Calculated minimum direct gap, ionisation energy and electron affinity of single layers

For 11 single layers, the minimum direct gap, ionisation energy and electron affinity were calculated with MS2. The calculations were performed with GPAW 26.7.0, and the results are collected in the table. Structural relaxation was carried out with PBE+D3(BJ) before the calculations reported here.

```
crystal   minimum direct gap (eV)  ionisation energy (eV)  electron affinity (eV)
MoSe2                         1.5                     5.4                     3.9
Ga3Te2Se                      1.7                     5.3                     3.6
MoS2                          1.8                     6.1                     4.3
WMoS4                         1.8                     6.0                     4.2
GaSBr                         1.9                     6.6                     4.8
WS2                           2.0                     5.8                     3.9
PtS2                          2.2                     6.6                     4.5
InS                           2.3                     6.6                     4.4
HfS2                          2.3                     6.6                     5.2
GaSe                          2.6                     6.1                     3.6
CdCl2                         4.5                     8.3                     3.8
```

The minimum direct gap is largest for CdCl2 (4.5 eV) and smallest for MoSe2 (1.5 eV). Where the ionisation energy is higher, the minimum direct gap is mostly larger too. One deviation from the trend is found when GaSBr is compared with GaSe: with a higher ionisation energy (6.6 eV against 6.1 eV), GaSBr nevertheless has a minimum direct gap that is smaller (1.9 eV against 2.6 eV).